The values in the table are computed ones: the band gaps of 12 crystals that contain hafnium, from LDA runs in VASP 6.6.1. Before these calculations, the structures had already been relaxed with r2SCAN. The mean atomic mass is not a calculated property here. It is taken straight from the composition given by the formula.

| crystal | structure | band gap (eV) | mean atomic mass (u) |
|---|---|---|---|
| Zr3HfO8 | P1 | 3.59 | 48.3 |
| HfTi3NbN5 | Imm2 | 0.00 | 48.5 |
| Hf2SiGeO8 | Imm2 | 2.39 | 48.8 |
| HfZnO3 | R-3 | 3.88 | 58.4 |
| Ba2HfTiO6 | Fm-3m | 2.34 | 59.7 |
| BaSrHfSnO6 | P2/m | 3.41 | 61.8 |
| HfWO5 | I4mm | 1.44 | 63.2 |
| HfSnS4 | Imma | 0.25 | 70.9 |
| HfNbN2 | P-6m2 | 0.00 | 74.9 |
| Hf6Co3NiSi6 | Cm | 0.00 | 92.2 |
| Hf4WSi5 | R-3m | 0.00 | 103.8 |
| MgHf4Pt | C2/m | 0.00 | 155.6 |

For the 6 crystals that contain oxygen, the band gap averages 2.84 eV, compared with 0.04 eV for all the others. Crystals with a larger band gap tend to have a lower mean atomic mass, though this is not a strict rule. The tendency does not hold for BaSrHfSnO6 and HfTi3NbN5. The band gap of BaSrHfSnO6 is larger, 3.41 eV compared with 0.00 eV, but its mean atomic mass, 61.8 u, is higher than that of HfTi3NbN5, 48.5 u.